### Shear modulus, bulk modulus and volume per atom of crystals of three elements

For 15 crystals of three elements, shear modulus, bulk modulus and volume per atom were calculated with PBE using the unnamed plane-wave code. The results are tabulated below.

| crystal | structure | shear modulus (GPa) | bulk modulus (GPa) | volume per atom (Å³) |
|---|---|---|---|---|
| Al6AsP5 | P31m | 44.2 | 80 | 21.288 |
| Cu3Se2S | Cmcm | 21.8 | 71 | 19.024 |
| Si5GeSn2 | Cm | 44.1 | 66 | 24.303 |
| Sr3Mg3N4 | P2/m | 32.2 | 67 | 18.655 |
| Al2In3P5 | R3m | 36.3 | 68 | 24.088 |
| Si2SnC3 | Cm | 132.3 | 175 | 12.347 |
| SnSeS | Imma | 21.8 | 34 | 26.302 |
| Cd2TeSe | P3m1 | 13.5 | 39 | 32.943 |
| NaCuCl2 | P3m1 | 3.2 | 27 | 24.319 |
| Mg2TeSe | P-6m2 | 23.3 | 52 | 23.842 |
| HfSiO4 | F-43m | 21.9 | 106 | 23.449 |
| Eu3CoO4 | Pm-3m | 55.9 | 108 | 14.815 |
| NiCu2Pt | C2/m | 69.4 | 184 | 12.690 |
| TiAlCu2 | P4/mmm | 49.7 | 126 | 14.049 |
| MgGeAs2 | Pna2_1 | 24.8 | 52 | 25.583 |

The volume per atom ranges from 12.347 Å³ for Si2SnC3 to 32.943 Å³ for Cd2TeSe. Crystals with a higher bulk modulus mostly have a smaller volume per atom. An exception: the bulk modulus of HfSiO4 is higher than that of Sr3Mg3N4 (106 GPa against 67 GPa), whereas its volume per atom is larger (23.449 Å³ against 18.655 Å³). HfSiO4 and Eu3CoO4 have nearly the same bulk modulus (106 GPa and 108 GPa) but clearly different volume per atom (23.449 Å³ and 14.815 Å³).